We calculated the minimum direct gaps of 9 crystals that contain germanium at the HSE06 level with VASP. The values are listed in the table below. The atomic positions and cell parameters used were those obtained from a previous r2SCAN relaxation. The mean atomic mass is fixed by the chemical formula and is therefore not a result of the calculations.

\begin{tabular}{lrr}
\hline
crystal & minimum direct gap (eV) & mean atomic mass (u) \\
\hline
CdCu2GeTe4 (Ama2) & 0.440 & 103 \\
Ge3TeSe2 (C2/c) & 0.448 & 84 \\
Si5Ge (I-4m2) & 1.204 & 36 \\
TiPdGe (half-Heusler) & 2.012 & 76 \\
HfGeO4 (P-4m2) & 2.817 & 53 \\
Hf3GeO8 (Cmmm) & 2.863 & 61 \\
ZnGeO3 (R-3) & 4.551 & 37 \\
Ti3GeO8 (Pm) & 4.877 & 29 \\
Sc4HfSi2GeO14 (Cm) & 6.403 & 32 \\
\hline
\end{tabular}

The values of minimum direct gap span the interval between 0.440 eV, for CdCu2GeTe4, and 6.403 eV, for Sc4HfSi2GeO14. The mean atomic mass and the minimum direct gap are inversely correlated in this set: a higher mean atomic mass is mostly accompanied by a smaller minimum direct gap.

Hf3GeO8 and Si5Ge depart from this trend: Hf3GeO8 has the higher mean atomic mass (61 u against 36 u), yet its minimum direct gap is larger (2.863 eV against 1.204 eV). The 5 crystals that contain oxygen have a mean minimum direct gap of 4.302 eV, compared with 1.026 eV for the remainder.